Calculated band gaps of crystals that contain bismuth

The values of band gaps in this table are calculated, not measured. They come from r2SCAN runs in GPAW for 9 crystals that contain bismuth. The column of mean atomic mass comes from the formula, not from the calculations.

| crystal | band gap (eV) | mean atomic mass (u) |
|---|---|---|
| ScPb2BiO6 (Pmm2) | 0.28 | 76.43 |
| Al3BiSbAs (P3m1) | 0.30 | 81.10 |
| Sr2NbBiO6 (Amm2) | 3.64 | 57.31 |
| Sr3Ca5In2Bi2 (Fmm2) | 0.00 | 92.57 |
| Ge3Bi2O9 (P6_3/m) | 3.65 | 55.70 |
| Ba2VBiN4 (P4mm) | 0.00 | 73.83 |
| TlBi2 (P6/mmm) | 0.00 | 207.45 |
| ScAl2BiO6 (P4/mmm) | 2.67 | 40.39 |
| InCu2Au2Bi (I4mm) | 0.00 | 140.81 |

The 4 crystals that contain oxygen have a mean band gap of 2.56 eV. The others have a mean of 0.06 eV. Crystals with a larger band gap mostly have a lower mean atomic mass. The tendency has exceptions. Al3BiSbAs has a larger band gap than Ba2VBiN4, at 0.30 eV against 0.00 eV. Yet its mean atomic mass is higher, at 81.10 u against 73.83 u.